Point defects in crystals that contain aluminium: change in volume per atom and density of states near the Fermi level

This screening covers 10 point defects in crystals that contain aluminium. For each crystal, the change in volume per atom and density of states near the Fermi level were computed at the HSE06 level using the unnamed plane-wave code.

```
crystal      crystal structure                      defect  change in volume (%)  DOS within 0.4 eV of the Fermi level (states/eV per atom)
AlRu                 CsCl type  Mg-doped, cell of 32 atoms                  0.70                                                      0.619
Al3Ni2                   P-3m1  Co-doped, cell of 45 atoms                 -0.16                                                      0.220
Ti5Al2C3                  R-3m  Ge-doped, cell of 40 atoms                 -0.56                                                      0.242
AlNi                 CsCl type  Si-doped, cell of 32 atoms                  1.23                                                      0.262
Ti3AlC                   Pm-3m  Ga-doped, cell of 40 atoms                 -0.16                                                      0.446
Al                      I4/mmm                    6.25% Ru                 -3.85                                                      0.380
Al2Cu                   I4/mcm                    3.12% Sb                  1.41                                                      0.260
AlCo                 CsCl type  Zn-doped, cell of 32 atoms                  0.20                                                      0.146
Al6Ni3PtRu2             P4/mmm  Fe-doped, cell of 48 atoms                 -0.57                                                      0.242
MnAl12                    Im-3  Cd-doped, cell of 26 atoms                  1.50                                                      0.247
```

Within this set, the density of states near the Fermi level does not follow the change in volume per atom in any evident way. The change in volume per atom of Cd-doped MnAl12 is the largest in this set, at 1.50 %. At the other end, Al with 6.25% Ru has a change in volume per atom of -3.85 %.